Crystals of space group P6_3/mmc compared by elastic constant C11 and volume per atom

The table lists elastic constant C11 and volume per atom for 7 crystals of space group P6_3/mmc, calculated with SevenNet-l3i5 in SevenNet 0.13.0.

```
crystal	C11 (GPa)	volume per atom (Å³)
Fe2Re	456.2	11.76
Ti3GaN2	342.1	11.90
Ti3AlN2	334.5	11.99
Ti3InN2	305.2	12.80
NiPtGe	263.2	13.61
Ta2Al3Rh	240.0	15.57
MnSbO3	177.7	13.50
```

No crystal here exceeds the elastic constant C11 of Fe2Re, which is 456.2 GPa, and none falls below that of MnSbO3, which is 177.7 GPa. There is a tendency for the volume per atom to be smaller in crystals whose elastic constant C11 is higher. The tendency does not hold for NiPtGe and MnSbO3. The elastic constant C11 of NiPtGe is higher, at 263.2 GPa against 177.7 GPa, but its volume per atom is larger: 13.61 Å³ against 13.50 Å³. Replacing one element by its heavier group neighbours, as in Ti3AlN2 334.5 GPa, Ti3GaN2 342.1 GPa, Ti3InN2 305.2 GPa, moves the elastic constant C11 in both directions.